The band gaps of crystals that contain fluorine

None of the numbers in this table were measured. They are the band gaps of 17 crystals that contain fluorine, computed with HSEsol in the unnamed plane-wave code. These calculations start from structures that had already been relaxed, using PBEsol rather than the method applied here. One column is different in kind: the mean atomic mass is simply worked out from the formula of each crystal.

\begin{tabular}{lrrr}
\hline
crystal & structure & mean atomic mass (u) & band gap (eV) \\
\hline
Li2F3 & R-3c & 14.2 & 0.000 \\
Na2F3 & R-3c & 20.6 & 0.000 \\
CaF2 & rutile & 26.0 & 8.945 \\
CaF2 & Pmc2\_1 & 26.0 & 8.541 \\
CaF2 & P4/mmm & 26.0 & 7.380 \\
CaF2 & Pnma & 26.0 & 9.916 \\
K2MnF4 & I4/mmm & 29.9 & 4.666 \\
KMnF3 & cubic perovskite & 30.2 & 4.935 \\
Cu2F3 & R-3c & 36.8 & 0.000 \\
CuSnF6 & P-1 & 37.0 & 4.192 \\
KPdF3 & cubic perovskite & 40.5 & 0.000 \\
KCdF3 & cubic perovskite & 41.7 & 4.966 \\
Sr2MnInO5F & Pmmm & 44.4 & 0.000 \\
Ag2F3 & R-3c & 54.5 & 0.000 \\
AgBiF4 & Cmmm & 65.5 & 3.185 \\
AuBiF4 & Cmmm & 80.3 & 1.940 \\
Ba4I2BrClF4 & I4mm & 82.9 & 5.343 \\
\hline
\end{tabular}

Although Cu2F3 and CuSnF6 share almost the same mean atomic mass, 36.8 u and 37.0 u, the band gap of Cu2F3 is 0.000 eV and that of CuSnF6 is 4.192 eV. There is no evident pattern connecting the mean atomic mass with the band gap among these crystals. On average, the band gap is 8.696 eV for the 4 crystals that contain calcium and 2.248 eV for the remaining ones.